Using SevenNet at the SevenNet-l3i5 level, I obtained the density and minimum optical phonon frequency for 15 crystals that contain nitrogen, as tabulated below.

\begin{tabular}{lrrr}
\hline
crystal & structure & density (g/cm³) & min. optical phonon at Γ (cm⁻¹) \\
\hline
ZrHfVN3 & Imm2 & 9.09 & 127.5 \\
HfTi2CN2 & I4mm & 8.15 & 138.5 \\
B2SbN3 & Cmc2\_1 & 5.18 & 26.5 \\
Zr2HfVN2 & Amm2 & 8.36 & 27.3 \\
HfMoCN & R3m & 11.11 & 121.8 \\
Y4AlN5 & R-3m & 5.53 & 80.2 \\
HfTi3CN3 & P4mm & 7.51 & 120.1 \\
GaIn3As2N2 & R3m & 5.96 & 20.3 \\
YScN2 & C2/m & 5.08 & 139.4 \\
YSc4GaN6 & P2/m & 4.94 & -34.6 \\
Zr2Hf3B4N & R3m & 9.30 & 80.7 \\
Y4PN3 & Pm-3m & 5.24 & 12.8 \\
Zr3Hf2Ti3N8 & P2/m & 8.22 & 89.4 \\
ZrHfNb2WN5 & Imm2 & 10.42 & -95.0 \\
Cu4HN & P-43m & 6.88 & 20.1 \\
\hline
\end{tabular}

HfMoCN shows the highest density in the table, 11.11 g/cm³, while YSc4GaN6 shows the lowest, 4.94 g/cm³. No consistent trend links the density to the minimum optical phonon frequency among these crystals. The 8 crystals that contain hafnium have a mean density of 9.02 g/cm³, against 5.54 g/cm³ for the rest. I find a similar density for B2SbN3 and YScN2, 5.18 g/cm³ against 5.08 g/cm³, while the minimum optical phonon frequency separates them clearly, 26.5 cm⁻¹ against 139.4 cm⁻¹. Where a phonon frequency in this table is negative, it represents an imaginary mode. I take this as evidence that the structure is not stable in this form.